Boron-doped crystals: change in volume per atom and distance to the site's neighbours

The table below lists change in volume per atom and distance to the site's neighbours for 8 boron-doped crystals, all calculated with MACE-MPA-0 in MACE.

```
crystal    crystal structure                     defect  change in volume (%)  mean distance to neighbours (Å)
Si4Ge3C                P-43m  B-doped, cell of 32 atoms                 −3.95                            2.007
Si7Ge3                    Cm  B-doped, cell of 30 atoms                 −3.16                            2.091
LuNbSi2O8              I-4m2  B-doped, cell of 36 atoms                 −1.97                            1.533
ZrNiP2                P4/nmm  B-doped, cell of 32 atoms                 −1.23                            2.541
SiGeO4                I4_1md  B-doped, cell of 36 atoms                 −0.47                            1.964
HfTa4NbC6               P2/m  B-doped, cell of 24 atoms                  0.76                            2.258
HfNb3C2N2              P-6m2  B-doped, cell of 32 atoms                  0.78                            2.292
SiC2N4                 Pn-3m  B-doped, cell of 28 atoms                  1.04                            1.297
```

In this set the distance to the site's neighbours is largest for B-doped ZrNiP2 (2.541 Å) and smallest for B-doped SiC2N4 (1.297 Å). Across these crystals, changes in volume per atom and distances to the site's neighbours vary without evident connection. A mean distance to the site's neighbours of 1.778 Å holds for the 5 crystals that contain silicon. For the remaining crystals it is 2.364 Å.